Listed here are minimum optical phonon frequency, maximum zone-centre phonon frequency without LO shift and density for 16 crystals of three elements. They were obtained from calculations with UPET at the PET-OMat-S level.

```
crystal	min. optical phonon at Γ (cm⁻¹)	max. phonon at Γ, no LO shift (cm⁻¹)	density (g/cm³)
CoCu5Sn6 (P-3m1)	46	227.8	8.0
Mn2GaRh (P4/mmm)	145	248.3	8.2
Nb3WO8 (Pmmm)	55	681.9	6.6
BaCd3O4 (Cmmm)	-48	496.9	5.9
Al3CoRh4 (P3m1)	54	370.8	8.3
Co3IrSi8 (C2/m)	87	374.6	6.0
YGa5N6 (Cm)	94	672.3	5.6
Hf6Ga2Mo (P-62m)	54	195.9	11.9
Cu3Ag3Bi2 (Pmm2)	44	175.4	10.2
Au3PdSn4 (P2/m)	30	182.4	10.6
Ti4CN3 (P4/mmm)	197	626.3	5.2
LuCrGe2 (Cmcm)	-94	333.6	8.0
Ni2PCl (P-4m2)	112	479.2	4.9
TiNbSi2 (Pmm2)	100	404.9	5.3
CoPdSi2 (P2_1)	97	352.7	7.3
Al4Ni3Ru (P4/mmm)	156	418.1	6.4
```

- A higher maximum zone-centre phonon frequency without LO shift mostly goes with a lower density in this set.
- The tendency does not hold for Nb3WO8 compared with TiNbSi2. With a higher maximum zone-centre phonon frequency without LO shift (681.9 cm⁻¹, against 404.9 cm⁻¹ for TiNbSi2), Nb3WO8 has a higher density, 6.6 g/cm³ against 5.3 g/cm³.
- One more exception is given by YGa5N6 and Ni2PCl. Although the maximum zone-centre phonon frequency without LO shift of YGa5N6 is higher (672.3 cm⁻¹ compared with 479.2 cm⁻¹), the density of YGa5N6 is higher (5.6 g/cm³ compared with 4.9 g/cm³).
- At the upper end of the density range is Hf6Ga2Mo with 11.9 g/cm³. At the lower end is Ni2PCl with 4.9 g/cm³.

Where the table lists a negative phonon frequency, that frequency is imaginary, and the corresponding structure is not stable in this form.